Crystals of three elements, calculated formation energy and band gap

This page collects calculated formation energy and band gap for 6 crystals of three elements. The calculations were carried out in SIESTA at the PBE+D3+SOC level.

| crystal | structure | formation energy (eV/atom) | band gap (eV) |
|---|---|---|---|
| Mg2PBr | P3m1 | −1.068 | 1.87 |
| Mg2PCl | P3m1 | −1.156 | 1.76 |
| HgCdSe2 | R3m | −0.431 | 0.00 |
| CdHgS2 | R3m | −0.649 | 0.41 |
| HgCdTe2 | R3m | −0.225 | 0.00 |
| Mg2PI | P3m1 | −0.921 | 1.93 |

When one element is replaced by the next one down its group, the band gap rises at each step: Mg2PCl 1.76 eV, Mg2PBr 1.87 eV, Mg2PI 1.93 eV. Formation energy and band gap tend to run in opposite directions: where the formation energy is higher, the band gap is mostly smaller. Mg2PI and Mg2PCl go against this. Although the formation energy of Mg2PI (−0.921 eV/atom) is higher than that of Mg2PCl (−1.156 eV/atom), a larger band gap is obtained for Mg2PI: 1.93 eV against 1.76 eV.